The 15 crystals that contain hafnium in this table are compared by density and volume per atom. The calculations used PBE+D3(BJ) and were run in GPAW.

```
crystal      structure  density (g/cm³)  volume per atom (Å³)
HfSnI8              P2              5.4                 40.02
ZrHfBr3Cl5          P1              3.9                 29.36
HfSiTe4         Cmc2_1              7.3                 27.27
ZrHfTe2Se2        P2/m              7.2                 26.40
ZrHf3Te3Se5         Pm              7.5                 25.99
Hf2TeSe3            Pm              7.8                 25.49
Hf2TeSe2S         P3m1              7.6                 24.53
ZrHf3Se7S           Cm              7.0                 23.97
ZrHf3Se5S3        P3m1              6.7                 23.25
HfPtTe2S2           Pm              8.3                 23.07
HfSn2SeS5           Cm              5.3                 22.92
HfWSeS3           P3m1              7.5                 19.87
HfTi2WS8         P-6m2              5.2                 18.85
HfTaW2S8         P-6m2              7.3                 18.66
HfW2MoS8          P3m1              6.8                 18.25
```

Knowing the volume per atom of a crystal in this table does not allow a useful estimate of its density. Density is the mean atomic mass divided by the volume per atom. With the mass in u and the volume in Å³, multiplying the quotient by 1.6605 gives the density in g/cm³.

HfTi2WS8 and HfTaW2S8 have nearly the same volume per atom (18.85 Å³ and 18.66 Å³) but clearly different densities (5.2 g/cm³ and 7.3 g/cm³). Of the crystals listed, HfSnI8 has the largest volume per atom, 40.02 Å³, and HfW2MoS8 has the smallest, 18.25 Å³. Of the crystals in the table, 4 contain tungsten. Their mean volume per atom is 18.91 Å³, against 26.57 Å³ for the remaining crystals.